### Crystals that contain tantalum and their formation energy, density and mean nearest-neighbour distance

This table holds calculated values for 8 crystals that contain tantalum. It gives their formation energy, density and mean nearest-neighbour distance. MACE-MPA-0 in MACE was used.

| crystal | structure | formation energy (eV/atom) | density (g/cm³) | mean nearest-neighbour distance (Å) |
|---|---|---|---|---|
| TaSbSe5 | Pm | -0.33 | 4.333 | 2.491 |
| K3Ta2NbSe9 | P4/mmm | -0.79 | 5.275 | 2.765 |
| ZrTaAl12WMo | Pmm2 | -0.33 | 5.917 | 2.667 |
| Ti3Ta | Fm-3m | 0.08 | 7.840 | 2.816 |
| TaNb2CN2 | I4mm | -0.85 | 10.104 | 2.163 |
| TaNb2N3 | Cmmm | -0.93 | 10.228 | 2.168 |
| Ta2Sb | P6_3/mmc | 0.21 | 14.103 | 2.778 |
| Ta2W2CN3 | Fmm2 | -0.56 | 15.613 | 2.187 |

The mean nearest-neighbour distance ranges from 2.163 Å for TaNb2CN2 to 2.816 Å for Ti3Ta. Crystals with a higher formation energy mostly have a larger mean nearest-neighbour distance. The tendency does not hold for TaSbSe5 and K3Ta2NbSe9. The formation energy of TaSbSe5 is higher (-0.33 eV/atom, against -0.79 eV/atom for K3Ta2NbSe9). Its mean nearest-neighbour distance is smaller (2.491 Å, against 2.765 Å).

Calculations like these cannot tell whether every crystal here can be made. Some are known only on paper.